This entry collects calculated values of the defect formation energy, maximum shift of a host atom and outward shift of the neighbours for 12 sulfur vacancies. All calculations were carried out in MACE at the MACE-MPA-0 level.

| crystal | crystal structure | defect | defect formation energy (eV) | max. shift of a host atom (Å) | mean outward shift of neighbours (Å) |
|---|---|---|---|---|---|
| Zn3SeS2 | R3m | S vacancy (site 1 of 2), cell of 23 atoms | 3.71 | 0.8 | -0.2 |
| Zn2SeS | P3m1 | S vacancy (site 1 of 3), cell of 47 atoms | 3.59 | 0.8 | -0.2 |
| MgHgS2 | P3m1 | S vacancy (next to 3 Hg and 1 Mg), cell of 35 atoms | 1.53 | 1.3 | -0.1 |
| Mg2TeS | P3m1 | S vacancy, cell of 35 atoms | 4.33 | 0.6 | -0.1 |
| TaSnS2 | P6_3/mmc | S vacancy, cell of 31 atoms | 3.30 | 0.1 | 0.0 |
| TiWCS | P-6m2 | S vacancy (next to 6 W), cell of 31 atoms | 2.09 | 0.1 | 0.0 |
| KBiS2 | R-3m | S vacancy, cell of 27 atoms | 2.26 | 0.1 | 0.0 |
| Zn3Hg2S5 | R3m | S vacancy (site 4 of 5), cell of 29 atoms | 2.01 | 1.5 | 0.0 |
| BaS | rock salt | S vacancy, cell of 31 atoms | 4.18 | 0.1 | 0.1 |
| NaLuS2 | R-3m | S vacancy, cell of 27 atoms | 4.37 | 0.2 | 0.1 |
| HfTiS4 | Pc | S vacancy (site 3 of 4), cell of 23 atoms | 1.72 | 0.4 | 0.2 |
| Zr2TeSeS2 | – | S vacancy (site 1 of 2), sheet, cell of 35 atoms | 2.78 | 0.5 | 0.4 |

Of all entries, the defect formation energy is highest for the S vacancy in NaLuS2 and lowest for the S vacancy in MgHgS2, the values being 4.37 eV and 1.53 eV respectively. Comparing the defect formation energy with the maximum shift of a host atom across the table reveals no evident trend.

The defect energies are for neutral defects, with atoms exchanged with the pure elements.